## Table of minimum direct gap, formation energy and mean nearest-neighbour distance for crystals that contain strontium

The table below lists the minimum direct gap, formation energy and mean nearest-neighbour distance of 11 crystals that contain strontium, as calculated with HSE06 in the unnamed code.

| crystal | structure | minimum direct gap (eV) | formation energy (eV/atom) | mean nearest-neighbour distance (Å) |
|---|---|---|---|---|
| SrB2C2 | I4/mcm | 1.398 | -0.330 | 1.805 |
| Sr3SiO | Pnma | 0.785 | -1.356 | 2.682 |
| SrZn2O3 | Cmmm | 2.773 | -1.725 | 2.039 |
| SrMgO2 | P4/mmm | 3.534 | -2.394 | 2.392 |
| BaSrO2 | P-3m1 | 4.196 | -2.579 | 2.642 |
| BaSrO2 | P4/mmm | 3.591 | -2.611 | 2.679 |
| BaSr3O4 | Pm-3m | 3.915 | -2.671 | 2.632 |
| SrNb6O16 | Amm2 | 3.873 | -2.814 | 1.948 |
| Sr2SiO4 | I4/mmm | 6.272 | -2.884 | 2.024 |
| SrHf2PbO6 | Imm2 | 4.859 | -3.008 | 2.170 |
| BaSrZr2O6 | Imm2 | 5.119 | -3.407 | 2.198 |

The formation energies range from -3.407 eV/atom for BaSrZr2O6 to -0.330 eV/atom for SrB2C2. When the crystals are compared in pairs, the one with the larger minimum direct gap usually has the lower formation energy. Compare BaSrO2 (P-3m1) and SrNb6O16: the minimum direct gap is larger for BaSrO2 (P-3m1) (4.196 eV against 3.873 eV), whereas the formation energy of BaSrO2 (P-3m1) is higher (-2.579 eV/atom against -2.814 eV/atom). This does not follow the tendency.